The table below lists the minimum direct gap and effective electron mass of 15 single layers, as calculated with PBEsol in VASP.

```
crystal        minimum direct gap (eV)  electron mass (mₑ)
Bi2Te2S                            1.3                0.10
Sb2TeSe2                           0.9                0.11
Ge2Bi2S5                           0.7                0.15
GeSnSb4S8                          0.7                0.15
InBi2SbSe6                         1.2                0.16
AlGaTl2Te2Se2                      0.8                0.16
CuSbBr4                            0.6                0.34
LiSbBr4                            2.2                0.37
AlGaO3                             2.3                0.40
CdH2O2                             2.2                0.43
MgSn3O4                            2.7                0.53
CaHBr                              4.1                0.55
Pb3SO6                             2.8                0.58
ScAlO3                             2.2                0.72
Ge5SnSe3O3                         1.7                1.53
```

Of the crystals listed, Ge5SnSe3O3 has the largest effective electron mass, at 1.53 mₑ, and Bi2Te2S the smallest effective electron mass, at 0.10 mₑ. A larger minimum direct gap is, for the most part, accompanied by a larger effective electron mass.

Bi2Te2S departs from this trend. Its minimum direct gap is larger than that of CuSbBr4 (1.3 eV against 0.6 eV), yet its effective electron mass is smaller (0.10 mₑ against 0.34 mₑ). The 6 crystals that contain oxygen have a mean effective electron mass of 0.70 mₑ, compared with 0.23 mₑ for the remainder.